The table below lists the electron affinity, ionisation energy and band gap of 10 films with (100) faces. All values were calculated with PBE in VASP. A different method, r2SCAN, was used earlier to relax the crystal structures.

| crystal | crystal structure | film | electron affinity (eV) | ionisation energy (eV) | band gap (eV) |
|---|---|---|---|---|---|
| GeO2(100) | Pbcn | 6.5 Å | 6.3 | 8.40 | 2.1 |
| PbSbS2Br(100) | C2/m | 13.7 Å | 4.3 | 5.35 | 1.0 |
| Mg4ZnO5(100) | C2/m | 17.2 Å | 4.1 | 4.32 | 0.3 |
| MgHg2Te3(100) | I-4m2 | 6.9 Å | 4.0 | 5.06 | 1.0 |
| AlGa4As5(100) | Imm2 | 8.1 Å | 3.9 | 5.02 | 1.1 |
| GaAlN2(100) | P-4m2 | 11.0 Å | 3.5 | 5.55 | 2.0 |
| Si5Ge(100) | Imm2 | 7.8 Å, H-capped | 3.5 | 4.69 | 1.2 |
| SiGe2(100) | C2/m | 5.9 Å, H-capped | 3.0 | 4.54 | 1.5 |
| ZrO2(100) | P4_2/nmc | 3.6 Å | 2.6 | 6.12 | 3.6 |
| BaClF(100) | P4/nmm | 10.9 Å | 1.1 | 6.01 | 4.9 |

The ionisation energy runs from 4.32 eV for Mg4ZnO5(100) up to 8.40 eV for GeO2(100). There is a tendency here: a higher ionisation energy usually goes along with a larger band gap. The trend is not followed by PbSbS2Br(100) and SiGe2(100). The ionisation energy of PbSbS2Br(100) is higher (5.35 eV, against 4.54 eV for SiGe2(100)), while the band gap of PbSbS2Br(100), at 1.0 eV, is smaller than the 1.5 eV of SiGe2(100).